This table holds calculated band gap on the k-point mesh and net spin moment per atom for 12 crystals that contain oxygen. The calculations were done in VASP at the PBE+U level. Zero stands for any gap under 0.1 eV.

```
crystal      structure  gap on the k-point mesh (eV)  net moment per atom (μB)
GdB3O6            C2/c                          5.32                     0.700
Na2FeS2O6         C2/m                          4.40                     0.000
SrY2FeO5        P4/mbm                          2.63                     0.444
Na2V3SbO8         C2/m                          1.69                     0.143
VMn3GeO7          P6_3                          1.34                     0.000
Li2Mn3SnO8          Cc                          1.18                     0.000
Eu3Fe2O5          C2/m                          0.29                     0.000
Co6Cu4SO12        Fmm2                          0.00                     0.001
CaCr3Ni4O12       Im-3                          0.00                     0.600
Na2Cr6O13         C2/m                          0.00                     0.571
Rb2KMn2O4         Cmcm                          0.00                     0.778
Li4Ni3SbO8        R-3m                          0.00                     0.312
```

The net spin moment per atom does not follow the band gap on the k-point mesh in any clear way here.